**Calculated mean nearest-neighbour distance and density of crystals of space group Cmmm**

For 14 crystals of space group Cmmm we collect here the mean nearest-neighbour distance and density, obtained from calculations with MACE-MPA-0 in MACE. Unlike the other columns, the mean atomic mass is not calculated but read off from the formula.

| crystal | mean nearest-neighbour distance (Å) | mean atomic mass (u) | density (g/cm³) |
|---|---|---|---|
| ZrSi | 2.72 | 59.65 | 5.439 |
| TaRu | 2.72 | 141.01 | 14.588 |
| Zr2InNiAu | 2.71 | 110.59 | 9.544 |
| In3Ni2Ag | 2.69 | 94.95 | 8.121 |
| InCo2Ni | 2.64 | 72.84 | 9.072 |
| TiNbGe2 | 2.62 | 71.51 | 7.171 |
| Ni5Pt | 2.51 | 81.42 | 11.468 |
| Fe5Co | 2.47 | 56.36 | 7.937 |
| Co2NiSi6 | 2.32 | 38.34 | 4.869 |
| ZrTi3C4 | 2.20 | 35.36 | 5.335 |
| VSbSe2O2 | 2.18 | 60.44 | 5.580 |
| HfRu2Pb3O9 | 2.16 | 76.41 | 9.498 |
| Mg7ZnO8 | 2.12 | 22.72 | 3.891 |
| TaMoO4 | 2.02 | 56.82 | 7.573 |

There is a general tendency for the mean atomic mass to be higher where the density is higher. One exception is Fe5Co: its density of 7.937 g/cm³ is higher than that of VSbSe2O2 (5.580 g/cm³), but its mean atomic mass, 56.36 u, is lower than the 60.44 u of VSbSe2O2. Why is VSbSe2O2 less dense than Fe5Co when its atoms are heavier? They take up more room, 17.985 Å³ per atom against 11.791 Å³, and since density is mass over volume, that settles it.